Exercise: effective electron mass and volume per atom for crystals of space group P2_1/m

The effective electron mass and volume per atom of 14 crystals of space group P2_1/m were calculated with PBEsol. The program was VASP 6.6.1. The results are in the table. The mean atomic mass does not come from the calculations. It is found from the formula alone.

| crystal | electron mass (mₑ) | mean atomic mass (u) | volume per atom (Å³) |
|---|---|---|---|
| Sb4SeS5 | 0.47 | 73 | 24.020 |
| K2HBrO | 0.41 | 35 | 22.399 |
| NaLi2F3 | 0.74 | 16 | 9.551 |
| SiGe | 0.26 | 50 | 21.482 |
| Y2Si2O7 | 0.47 | 31 | 12.741 |
| Na5InSe4 | 0.20 | 55 | 25.850 |
| Ba2IBrF2 | 0.48 | 87 | 26.551 |
| HfSn2N4 | 0.29 | 67 | 16.335 |
| TaNbO5 | 0.56 | 51 | 13.830 |
| Sc3BN4 | 0.47 | 25 | 11.212 |
| LaYO3 | 1.14 | 55 | 14.562 |
| RbY2AgF8 | 0.87 | 44 | 15.499 |
| LaHO2 | 0.53 | 43 | 13.034 |
| HfTiS4 | 0.38 | 59 | 18.099 |

The volume per atom ranges from 9.551 Å³ for NaLi2F3 to 26.551 Å³ for Ba2IBrF2. As a rule, the volume per atom is larger in the crystals whose mean atomic mass is higher. The rule is not strict. LaYO3 has a higher mean atomic mass than K2HBrO (55 u against 35 u). Yet its volume per atom is smaller: 14.562 Å³ against 22.399 Å³. SiGe and TaNbO5 have nearly the same mean atomic mass, 50 u and 51 u. Their volume per atom differs clearly: 21.482 Å³ against 13.830 Å³.